Below are 11 films with (11-20) faces. For each, the table gives surface energy and density of states near the Fermi level as calculated with r2SCAN in VASP.

| crystal | crystal structure | film | surface energy (J/m²) | DOS within 0.2 eV of the Fermi level (states/eV per atom) |
|---|---|---|---|---|
| NiRu(11-20) | R-3m | 9.1 Å | 2.776 | 1.6 |
| NiS(11-20) | R3m | 4.7 Å | 0.760 | 0.7 |
| TiSe(11-20) | NiAs type | 8.4 Å | 0.998 | 0.8 |
| Ag2O(11-20) | CdI2 type | 4.6 Å | 1.059 | 0.9 |
| Ta2CN(11-20) | P3m1 | 8.1 Å | 1.579 | 0.3 |
| VMoN2(11-20) | P-6m2 | 4.2 Å | 2.902 | 0.7 |
| Co2NiSi6(11-20) | P-3m1 | 5.6 Å | 1.860 | 0.5 |
| TaNbC2(11-20) | P-6m2 | 7.4 Å | 2.484 | 0.4 |
| NbS(11-20) | NiAs type | 6.5 Å | 1.014 | 0.7 |
| AlCu(11-20) | WC type | 8.3 Å | 1.240 | 0.3 |
| Ti6NO2(11-20) | P-31m | 5.1 Å | 2.713 | 1.2 |

The surface energy of VMoN2(11-20) is 2.902 J/m², the highest here. The surface energy of NiS(11-20) is 0.760 J/m², the lowest here. The surface energy does not follow the density of states near the Fermi level in any clear way in these data. Crystals that contain nitrogen number 3. On average their surface energy is 2.398 J/m². For the remaining crystals it is 1.524 J/m².